Below you will find 17 crystals that contain antimony, each with its Young's modulus, volume per atom and elastic constant C12 as calculated in UPET with PET-OMAD-S.

| crystal | structure | Young's modulus (GPa) | volume per atom (Å³) | C12 (GPa) |
|---|---|---|---|---|
| K3Sb | Fm-3m | 17.4 | 36.8 | 12 |
| Al3Ga2In2Sb7 | I-4m2 | 62.3 | 30.4 | 19 |
| Al3InSb4 | P-4m2 | 67.1 | 30.4 | 20 |
| Al2GaSb2As | I-4m2 | 75.6 | 26.7 | 22 |
| Sc6InB2Sb | P4/mmm | 155.7 | 19.5 | 29 |
| Ga2In2Sb3As | R3m | 56.6 | 30.0 | 29 |
| Al2Ga2InSb5 | R3m | 64.4 | 29.9 | 31 |
| Al2InSb2As | P3m1 | 64.6 | 28.7 | 33 |
| In3Sb2As | P3m1 | 53.3 | 32.4 | 33 |
| GaSb | wurtzite | 66.8 | 28.5 | 34 |
| CaZnSbF | P4/nmm | 58.8 | 19.4 | 35 |
| In3SbAsP | P3m1 | 59.1 | 29.2 | 35 |
| Al2In2Sb3P | P3m1 | 64.1 | 29.4 | 39 |
| LaAuSb2 | P4/nmm | 78.5 | 25.3 | 52 |
| IrSbTe | P2_13 | 189.5 | 22.0 | 69 |
| MgPtSb | half-Heusler | 92.8 | 20.6 | 76 |
| GaPt6Sb | P4/mmm | 150.0 | 15.5 | 184 |

The elastic constant C12 ranges from 12 GPa for K3Sb up to 184 GPa for GaPt6Sb. As a rough guide, the crystals whose elastic constant C12 is higher are mostly the ones whose volume per atom is smaller. The tendency does not hold for Al2In2Sb3P and Sc6InB2Sb. Although Al2In2Sb3P has a higher elastic constant C12 (39 GPa against 29 GPa), its volume per atom (29.4 Å³) is larger than that of Sc6InB2Sb (19.5 Å³).